The values of distance to the site's neighbours and change in volume per atom shown here for 8 point defects in crystals that contain indium were obtained from calculations with r2SCAN, run in VASP.

```
crystal	crystal structure	defect	mean distance to neighbours (Å)	change in volume (%)
In4PN3	Pmm2	25% Hg	2.3346	3.144
Sc5InN6	P-3m1	4.17% Si	2.4514	2.801
InCuSe2	I-42d	Au-doped, cell of 32 atoms	2.5951	1.489
In4Sb3As	P-43m	Sn-doped, cell of 32 atoms	2.8179	0.777
InCuAgPt	Pmmm	25% Zn	2.8426	0.460
Al2In2Sb3P	R3m	Si-doped, cell of 32 atoms	2.5554	0.007
GaInSb2	P-4m2	25% Ge	2.7285	-0.683
In4SbP3	P-43m	N-doped, cell of 32 atoms	2.2515	-2.849
```

Knowing the distance to the site's neighbours of a crystal in this set says little about its change in volume per atom. The largest change in volume per atom in the table belongs to In4PN3 with 25% Hg (3.144 %), the smallest to N-doped In4SbP3 (-2.849 %). Of the crystals in the table, 4 contain antimony. Their mean change in volume per atom is -0.687 %, against 1.974 % for the others.